## Effective hole mass and band gap of crystals that contain magnesium, a worked exercise

The effective hole mass and band gap of 6 crystals that contain magnesium appear in the table that follows. They come from calculations with PBEsol+U, carried out in VASP. The crystal structures had been relaxed beforehand with PBE. The mean atomic mass is not a result of the calculations. It follows directly from the chemical formula.

| crystal | structure | hole mass (mₑ) | mean atomic mass (u) | band gap (eV) |
|---|---|---|---|---|
| Mg2Zn3Te3Se2 | R3m | 0.30 | 79 | 0.7 |
| MgZn2Cd3O6 | Cm | 0.35 | 49 | 0.4 |
| MgZn4CdO6 | Cm | 0.66 | 41 | 0.9 |
| MgZn2O3 | Cmc2_1 | 0.77 | 34 | 1.9 |
| MgZnF4 | P-42_1m | 3.11 | 28 | 5.2 |
| MgCoF4 | Cmmm | 5.66 | 27 | 3.6 |

The ranking by effective hole mass is the exact reverse of the ranking by mean atomic mass, in every place. No crystal in the table exceeds the effective hole mass of MgCoF4, which is 5.66 mₑ, and none falls below that of Mg2Zn3Te3Se2, which is 0.30 mₑ. Taking the 3 crystals that contain oxygen on their own, we find a mean effective hole mass of 0.59 mₑ. For the remainder the mean is 3.02 mₑ.